# Calculated density and volume per atom for crystals that contain tungsten

For 18 crystals that contain tungsten we calculated the density and volume per atom with r2SCAN+rVV10, using VASP, and the results are collected in the following table. The column with the mean atomic mass needs no calculation, since the formula fixes it.

| crystal | structure | mean atomic mass (u) | density (g/cm³) | volume per atom (Å³) |
|---|---|---|---|---|
| RbWO3 | cubic perovskite | 63.46 | 8.5 | 12.455 |
| WMo3Se2S6 | Imm2 | 68.50 | 6.1 | 18.770 |
| WO2 | fluorite | 71.95 | 12.1 | 9.837 |
| TaWS4 | Cm | 82.17 | 7.3 | 18.714 |
| WMo3N2 | Imm2 | 83.28 | 11.5 | 12.059 |
| HfWSe2S2 | P3m1 | 97.40 | 7.5 | 21.686 |
| WSeS | R3m | 98.29 | 8.5 | 19.273 |
| ZrWSe4 | P2/m | 98.49 | 7.2 | 22.570 |
| WN | WC type | 98.92 | 16.2 | 10.126 |
| TaWMo2Se8 | Cm | 99.04 | 7.8 | 21.061 |
| TiWTeSe3 | P-3m1 | 99.37 | 7.2 | 22.774 |
| W4TeSe3S4 | Pm | 102.34 | 8.4 | 20.136 |
| TaW2MoSe8 | Pmm2 | 106.36 | 8.4 | 21.061 |
| WMoTe2SeS | P3m1 | 107.67 | 8.0 | 22.261 |
| WTeS | R3m | 114.50 | 8.9 | 21.356 |
| W2N | R-3m | 127.23 | 17.5 | 12.069 |
| NbWTe4 | Cm | 131.19 | 8.3 | 26.325 |
| W6Mo | Fmmm | 171.28 | 18.2 | 15.655 |

The volume per atom and the density mostly move in opposite directions here. Not every pair fits. NbWTe4 has a volume per atom of 26.325 Å³ and WMo3Se2S6 one of 18.770 Å³, so the volume per atom of NbWTe4 is larger, but the density of NbWTe4 is higher: 8.3 g/cm³, compared with 6.1 g/cm³ for WMo3Se2S6. Although NbWTe4 has the larger volume per atom, it is the denser of the two because its atoms are heavier on average, at 131.19 u against 68.50 u for WMo3Se2S6. Density is the mean atomic mass divided by the volume per atom, so the heavier atoms more than make up for the extra room. NbWTe4 has the largest volume per atom here, 26.325 Å³, while WO2 has the smallest volume per atom, 9.837 Å³. Compare WMo3N2 and W2N. Their volumes per atom are close, at 12.059 Å³ and 12.069 Å³, while the density is 11.5 g/cm³ for WMo3N2 and 17.5 g/cm³ for W2N. If we split the table, the 3 crystals that contain nitrogen come to a mean volume per atom of 11.418 Å³, compared with 19.596 Å³ for the others.